Calculated minimum direct gaps of crystals of three elements

Table entries give the minimum direct gaps for 9 crystals of three elements. These values come from optB88-vdW calculations carried out in CP2K. The geometries used here come from an earlier relaxation with PBEsol. The column of mean atomic masses is derived from the formula, not from the calculations.

| crystal | mean atomic mass (u) | minimum direct gap (eV) |
|---|---|---|
| ZnCd2Te3 (Imm2) | 112 | 0.9 |
| BaCd2As2 (P-3m1) | 102 | 0.3 |
| BaHfS3 (cubic perovskite) | 82 | 1.2 |
| BaCa2As2 (P-3m1) | 73 | 1.5 |
| ScBiO3 (P6_3/mmc) | 60 | 1.6 |
| ZrSiC2 (P3m1) | 36 | 0.8 |
| ScGaN2 (P3m1) | 36 | 2.4 |
| TiGeO4 (P2_1/c) | 31 | 1.5 |
| Li2CO3 (C2/c) | 12 | 5.3 |

The minimum direct gap ranges from 0.3 eV for BaCd2As2 to 5.3 eV for Li2CO3. A larger minimum direct gap usually goes together with a lower mean atomic mass in this table. The tendency does not hold for BaCa2As2 and ZrSiC2. Of the two, BaCa2As2 has the larger minimum direct gap, at 1.5 eV compared with 0.8 eV. Its mean atomic mass, however, is higher: 73 u compared with 36 u.